Listed below are 6 crystals of space group C222 with their lattice parameter c, band gap, mean nearest-neighbour distance and lattice parameter b. All values were computed with r2SCAN+D3(BJ) using the unnamed code.

| crystal | c (Å) | band gap (eV) | mean nearest-neighbour distance (Å) | b (Å) |
|---|---|---|---|---|
| Si2GeO6 | 5.64 | 5.447 | 1.6199 | 8.9888 |
| ZrTiGe2O8 | 5.31 | 3.196 | 1.9065 | 9.8753 |
| ZrHf2TiO8 | 5.57 | 3.442 | 2.0037 | 10.3373 |
| W2MoSi6 | 6.57 | 0.000 | 2.5461 | 7.8987 |
| In2AuSn2 | 6.36 | 0.000 | 2.8500 | 11.7868 |
| AuSn2Bi2 | 6.68 | 0.000 | 2.9425 | 12.4935 |

Averaged over the 3 crystals that contain oxygen, the band gap is 4.028 eV. The remaining crystals average 0.000 eV. A larger mean nearest-neighbour distance generally goes with a smaller band gap. An exception is ZrHf2TiO8. With a larger mean nearest-neighbour distance than ZrTiGe2O8 (2.0037 Å and 1.9065 Å), it has the larger band gap (3.442 eV and 3.196 eV).